Listed here are 10 silver vacancies with their density of states near the Fermi level, outward shift of the neighbours and maximum shift of a host atom, all calculated with PBE using the unnamed code.

| crystal | crystal structure | defect | DOS within 0.4 eV of the Fermi level (states/eV per atom) | mean outward shift of neighbours (Å) | max. shift of a host atom (Å) |
|---|---|---|---|---|---|
| Ag2O | CdI2 type | Ag vacancy, cell of 26 atoms | 0.62 | 0.2 | 0.159 |
| Ag2F | CdI2 type | Ag vacancy, cell of 26 atoms | 0.12 | 0.1 | 0.087 |
| InAg6Sn | Pmm2 | Ag vacancy (site 4 of 4), cell of 31 atoms | 0.32 | 0.0 | 0.122 |
| LiAg | P3m1 | Ag vacancy (site 2 of 2), cell of 35 atoms | 0.34 | 0.0 | 0.053 |
| CuAg11Sn4 | Fmm2 | Ag vacancy (site 4 of 5), cell of 31 atoms | 0.29 | 0.0 | 0.065 |
| AlAg | R-3m | Ag vacancy, cell of 31 atoms | 0.35 | 0.0 | 0.050 |
| AgAu7 | Fm-3m | Ag vacancy, cell of 31 atoms | 0.29 | 0.0 | 0.045 |
| Ti6AgAu | Fm-3m | Ag vacancy, cell of 31 atoms | 1.65 | 0.0 | 0.045 |
| CuAg5Sn2 | Pmm2 | Ag vacancy (site 2 of 3), cell of 31 atoms | 0.30 | -0.1 | 0.146 |
| In2Ag | I4/mcm | Ag vacancy, cell of 23 atoms | 0.44 | -0.1 | 0.108 |

Judged from this table, outward shift of the neighbours and maximum shift of a host atom are not related in any obvious manner.